The effective electron mass and minimum direct gap of the 10 crystals that contain silver in the following table are calculated values, obtained with r2SCAN as implemented in VASP.

| crystal | electron mass (mₑ) | minimum direct gap (eV) |
|---|---|---|
| In3AgP2Se2 (P-4m2) | 0.060 | 0.425 |
| CuAgSb2Se4 (Pmn2_1) | 0.274 | 0.774 |
| SrAg2Se2 (P-3m1) | 0.133 | 0.973 |
| Ag2GeS3 (Cmc2_1) | 0.174 | 1.112 |
| GaAg2BiS4 (I-42m) | 0.612 | 1.204 |
| GaInAg2O4 (C2/m) | 0.320 | 1.272 |
| SrAgSF (P4/nmm) | 0.376 | 1.691 |
| SrAgHS (P4/nmm) | 0.301 | 1.755 |
| La3AgSiS7 (P6_3) | 1.033 | 2.396 |
| Ta4Ag2O11 (R-3c) | 0.505 | 2.895 |

There is a general tendency for the minimum direct gap to be larger in crystals whose effective electron mass is larger. This is not without exceptions. GaAg2BiS4, whose effective electron mass of 0.612 mₑ is larger than that of SrAgHS (0.301 mₑ), has a minimum direct gap of 1.204 eV, which is smaller than the 1.755 eV of SrAgHS.